# Crystals that contain sulfur and their calculated mean nearest-neighbour distance, density and band gap

We calculate the mean nearest-neighbour distance, density and band gap of 7 crystals that contain sulfur with PBEsol, using VASP, and collect the values in the table below. Measured band gaps are usually larger than those that PBEsol gives.

```
crystal	structure	mean nearest-neighbour distance (Å)	density (g/cm³)	band gap (eV)
CdHgSeS	P222_1	2.57	6.56	0.000
Ta2NbWS8	P-1	2.39	6.43	0.000
NaLiTa2S6	R32	2.44	4.90	0.000
PaS2	fluorite	2.77	7.47	0.000
FeCo3S8	R-3	2.21	5.22	0.000
Nb3Ag2TeS6	Amm2	2.47	5.98	0.000
ReWS6	P4/mmm	2.31	4.74	0.000
```

On the whole, the mean nearest-neighbour distance rises with the density, with some exceptions. Ta2NbWS8 and NaLiTa2S6 go against this tendency: Ta2NbWS8 has the higher density (6.43 g/cm³ against 4.90 g/cm³), yet its mean nearest-neighbour distance is smaller (2.39 Å against 2.44 Å). The mean nearest-neighbour distance ranges from 2.21 Å for FeCo3S8 to 2.77 Å for PaS2.